For each of 9 nitrogen-doped crystals, the table gives maximum gap near the Fermi level and maximum atomic spin moment. The values come from calculations with r2SCAN+D3(BJ)-ATM, carried out in the unnamed plane-wave code. The crystal structures were relaxed beforehand with r2SCAN.

```
crystal     crystal structure                     defect  max. gap near the Fermi level (eV)  max. spin moment of an atom (μB)
Sc2AlGaO6                  Cm  N-doped, cell of 40 atoms                                1.89                              0.55
ZrO2                   Pca2_1  N-doped, cell of 24 atoms                                2.21                              0.65
In5AgSe4S4              P-42m  N-doped, cell of 28 atoms                                0.37                              0.71
Ba3SrTa2O9             P6_3/m  N-doped, cell of 30 atoms                                2.16                              0.71
Zr2HfTiO8                  P2  N-doped, cell of 48 atoms                                1.57                              0.62
MgZnGe2O6                  R3  N-doped, cell of 40 atoms                                1.83                              0.60
TiSiC2                   P3m1  N-doped, cell of 48 atoms                                1.14                              0.10
Na4SeSO8                 F222  N-doped, cell of 28 atoms                                2.49                              0.56
TaNbO5                     Pm  N-doped, cell of 28 atoms                                1.31                              0.63
```

Sorting the entries by maximum gap near the Fermi level does not bring the maximum atomic spin moment into any clear order.